The following data cover 10 films with (11-20) faces. Their work function, density of states near the Fermi level and surface energy were calculated with LDA, using VASP 6.6.1.

| crystal | crystal structure | film | work function (eV) | DOS within 0.2 eV of the Fermi level (states/eV per atom) | surface energy (J/m²) |
|---|---|---|---|---|---|
| HfMoCN(11-20) | P3m1 | 8.8 Å | 4.277 | 0.58 | 3.1 |
| HfTiTaN3(11-20) | P3m1 | 7.7 Å | 3.886 | 0.51 | 3.1 |
| MoN(11-20) | P6_3/mmc | 4.2 Å | 4.337 | 0.47 | 2.9 |
| TiMoN2(11-20) | P-6m2 | 7.1 Å | 4.312 | 0.78 | 2.7 |
| Zr2AlC(11-20) | P6_3/mmc | 8.2 Å | 3.189 | 0.74 | 2.2 |
| Co2NiGe2(11-20) | P3m1 | 5.7 Å | 5.075 | 1.07 | 1.9 |
| La2NiSi3(11-20) | P-6m2 | 6.0 Å | 3.675 | 0.94 | 1.4 |
| InNi4Sb(11-20) | P-6m2 | 4.2 Å | 4.788 | 1.06 | 1.3 |
| MgAg(11-20) | R-3m | 8.9 Å | 3.623 | 0.37 | 1.0 |
| Si3Ge2C(11-20) | P3m1 | 7.2 Å | 4.892 | 0.22 | 0.8 |

No clear pattern links the density of states near the Fermi level to the work function in these data. The density of states near the Fermi level ranges from 0.22 states/eV per atom for Si3Ge2C(11-20) to 1.07 states/eV per atom for Co2NiGe2(11-20). The mean density of states near the Fermi level is 1.02 states/eV per atom for the 3 crystals that contain nickel and 0.52 states/eV per atom for the remainder.